Calculations with RPBE in Quantum ESPRESSO were performed for 9 point defects in crystals that contain oxygen, and the resulting maximum gap near the Fermi level and maximum atomic spin moment are collected in the table below. The structures used here were obtained beforehand by relaxation with PBE.

```
crystal,crystal structure,defect,max. gap near the Fermi level (eV),max. spin moment of an atom (μB)
ZrSiO4,I4_1/a,25% In,4.0,0.073
Zr3HfO8,I-42m,16.7% Bi,3.1,0.134
GeO2,P4_12_12,"Bi-doped, cell of 24 atoms",2.1,0.244
Zr3GeO8,I-42m,"Nb-doped, cell of 24 atoms",3.1,0.413
KIO4,I4_1/a,"Cu interstitial, cell of 25 atoms",1.0,0.441
Mg2Zn3O5,R3m,20% N,0.4,0.673
K3Ta2NbO9,P-3m1,"Ta vacancy, cell of 29 atoms",1.4,0.870
Y2TaNbO8,C2,"Nb-on-Y antisite (site 2 of 2), cell of 24 atoms",2.8,0.973
K2TaNbO6,Fm-3m,"Ru-doped, cell of 40 atoms",0.6,1.398
```

For most entries, a larger maximum atomic spin moment is accompanied by a smaller maximum gap near the Fermi level. An exception is found in the Nb-on-Y antisite in Y2TaNbO8 and the Cu interstitial in KIO4: the Nb-on-Y antisite in Y2TaNbO8 has the larger maximum atomic spin moment of the two (0.973 μB against 0.441 μB), yet its maximum gap near the Fermi level is larger than that of the Cu interstitial in KIO4 (2.8 eV against 1.0 eV). The maximum atomic spin moment ranges from 0.073 μB for ZrSiO4 with 25% In to 1.398 μB for Ru-doped K2TaNbO6.